**Values of substitution energy and distance to the site's neighbours in point defects in crystals that contain carbon**

The table below lists the substitution energy and distance to the site's neighbours of 10 point defects in crystals that contain carbon, all calculated with r2SCAN in VASP.

```
crystal   crystal structure                      defect  substitution energy (eV)  mean distance to neighbours (Å)
Nb2SnC             P6_3/mmc  Cl-doped, cell of 32 atoms                     3.461                            2.392
ZrTiCN                 P4mm   B-doped, cell of 32 atoms                     0.903                            2.241
Hf2SnC             P6_3/mmc  In-doped, cell of 32 atoms                    -0.068                            3.203
Si3C                    R3m  Mg-doped, cell of 28 atoms                    -1.350                            2.284
ZrTi2C3               P-3m1   P-doped, cell of 24 atoms                     0.682                            2.395
Hf4CN                  Cmmm   W-doped, cell of 24 atoms                     1.147                            2.165
Si7Ge6C                  R3  Al-doped, cell of 28 atoms                     0.704                            2.426
SiC                  P6_3mc  Zn-doped, cell of 32 atoms                     4.342                            2.039
C                   diamond  Al-doped, cell of 32 atoms                     6.923                            1.807
Hf2TiCN2               P3m1   B-doped, cell of 24 atoms                     0.952                            2.232
```

Crystals with a higher substitution energy tend to have a smaller distance to the site's neighbours, though not necessarily without exceptions. One exception is given by Al-doped Si7Ge6C and Mg-doped Si3C: the substitution energy is higher for Al-doped Si7Ge6C (0.704 eV) than for Mg-doped Si3C (-1.350 eV), while the distance to the site's neighbours is larger for Al-doped Si7Ge6C (2.426 Å) than for Mg-doped Si3C (2.284 Å). The distance to the site's neighbours ranges from 1.807 Å for Al-doped C to 3.203 Å for In-doped Hf2SnC.

The defects considered here are neutral. Their energies are given for atoms exchanged with the pure elements.